# Calculated density of states near the Fermi level and outward shift of the neighbours of point defects in crystals that contain palladium

This table covers 7 point defects in crystals that contain palladium. Their density of states near the Fermi level and outward shift of the neighbours were obtained from calculations with PBEsol in Quantum ESPRESSO.

| crystal | crystal structure | defect | DOS within 0.4 eV of the Fermi level (states/eV per atom) | mean outward shift of neighbours (Å) |
|---|---|---|---|---|
| CoNi3Pd4 | R-3m | Ni-on-Co antisite, cell of 32 atoms | 1.4 | 0.01 |
| FePd3 | Cu3Au type | Fe vacancy, cell of 31 atoms | 0.9 | 0.00 |
| Y3Pd4 | R-3 | Pd vacancy (site 2 of 3), cell of 27 atoms | 0.6 | −0.02 |
| SrPd2 | cubic Laves | Pd vacancy, cell of 23 atoms | 0.4 | 0.01 |
| TlPd5As | P4/mmm | Tl vacancy, cell of 27 atoms | 0.3 | −0.05 |
| Au3Pd | I4/mmm | Pd vacancy, cell of 31 atoms | 0.3 | −0.03 |
| Al3Pd2 | P-3m1 | Al vacancy (11-fold site), cell of 29 atoms | 0.3 | −0.03 |

Where the density of states near the Fermi level is higher, the outward shift of the neighbours is usually larger too. Take the Fe vacancy in FePd3 and the Pd vacancy in SrPd2. The density of states near the Fermi level of the Fe vacancy in FePd3 is higher, 0.9 states/eV per atom against 0.4 states/eV per atom, but its outward shift of the neighbours, 0.00 Å, is smaller than that of the Pd vacancy in SrPd2, 0.01 Å.